### Results for crystals that contain tantalum: Young's modulus and density of states near the Fermi level

Below are the Young's modulus and density of states near the Fermi level of 6 crystals that contain tantalum. They were calculated with the unnamed code, using r2SCAN+rVV10.

```
crystal             Young's modulus (GPa)  DOS within 0.2 eV of the Fermi level (states/eV per atom)
TaC (NiAs type)                    478.62                                                       0.35
TaC (zinc blende)                  244.39                                                       0.32
TaSe2 (CdI2 type)                   72.57                                                       0.51
TaIr3 (Cu3Au type)                 580.59                                                       0.30
TaSe2 (P6_3/mmc)                    66.79                                                       0.77
TaC (rock salt)                    568.87                                                       0.30
```

- Of all entries, the Young's modulus of TaIr3 was highest (580.59 GPa), and that of TaSe2 (P6_3/mmc) was lowest (66.79 GPa).
- As a tendency, the Young's modulus was lower for crystals with a higher density of states near the Fermi level.
- TaC (NiAs type) was an exception when compared with TaC (zinc blende). Its density of states near the Fermi level was higher, 0.35 states/eV per atom against 0.32 states/eV per atom, and yet its Young's modulus was higher, 478.62 GPa against 244.39 GPa.